The table below holds calculated values of maximum shift of a host atom, outward shift of the neighbours and defect formation energy for 13 nitrogen vacancies in crystals that contain nitrogen. All of them come from PET-OMat-S+D3(BJ) runs in UPET.

```
crystal      crystal structure                                                     defect  max. shift of a host atom (Å)  mean outward shift of neighbours (Å)  defect formation energy (eV)
Al5InN6                   P3m1                  N vacancy (site 3 of 6), cell of 47 atoms                          0.039                                 0.014                           4.6
InN                zinc blende                                N vacancy, cell of 31 atoms                          0.066                                -0.066                           1.2
Si9Ge3N16                   P1                 N vacancy (site 3 of 16), cell of 27 atoms                          0.075                                -0.030                           5.4
Si2GeN4                     Pm                  N vacancy (site 6 of 8), cell of 27 atoms                          0.078                                 0.000                           5.3
Y2Sc3N5                   R-3m                  N vacancy (site 2 of 3), cell of 29 atoms                          0.123                                 0.098                           3.6
GaAlN2                    P3m1        N vacancy (next to 3 Al and 1 Ga), cell of 31 atoms                          0.150                                -0.034                           4.4
AlGaIn2N4                I-42m                                N vacancy, cell of 31 atoms                          0.161                                -0.034                           2.2
MgGeN2                    P3m1        N vacancy (next to 1 Ge and 3 Mg), cell of 35 atoms                          0.178                                 0.004                           1.3
ZnSiN2                    P3m1        N vacancy (next to 3 Si and 1 Zn), cell of 35 atoms                          0.185                                -0.052                           4.6
Mg2SiSnN4                  I-4                                N vacancy, cell of 31 atoms                          0.231                                 0.123                           2.8
Al2Ga3InN6                  Cm  N vacancy (next to 1 Al, 1 Ga and 2 In), cell of 35 atoms                          0.240                                -0.080                           1.8
TaNbAl2N4O2                 P1                  N vacancy (site 4 of 4), cell of 29 atoms                          0.251                                -0.126                           3.7
Al2InN3                     Cm                  N vacancy (site 3 of 6), cell of 35 atoms                          0.252                                 0.012                           3.7
```

The N vacancy in Al2InN3 has the largest maximum shift of a host atom in the table, 0.252 Å, and the N vacancy in Al5InN6 the smallest, 0.039 Å. The maximum shift of a host atom and the defect formation energy show no clear relation in this table.